**Crystals that contain vanadium: net spin moments per atom**

For this table we took 10 crystals that contain vanadium and ran r2SCAN calculations in VASP to get their net spin moments per atom. We did not relax the structures in these runs. That had been done beforehand with PBE+U. The mean atomic mass in the table was not a calculated result. It followed directly from the formula.

| crystal | structure | mean atomic mass (u) | net moment per atom (μB) |
|---|---|---|---|
| CsK2VF7 | P4/mbm | 35.91 | 0.09 |
| VAgGe2O6 | C2/c | 40.01 | 0.20 |
| Ba2VSbO6 | I4/mmm | 54.34 | 0.00 |
| Sr2La2V4O11 | P1 | 43.83 | 0.00 |
| VCoHgO4 | Cmcm | 53.49 | 0.56 |
| NaV2InO6 | C2/c | 33.57 | 0.00 |
| V6ReO12 | R-3 | 35.99 | 0.05 |
| SrV4O11 | R-3m | 29.21 | 0.00 |
| Rb3VF6 | I4/mmm | 42.13 | 0.00 |
| NaV4Fe3O12 | R-3 | 29.31 | 0.76 |

We looked for a link between net spin moment per atom and mean atomic mass and, for these crystals, did not find a clear one.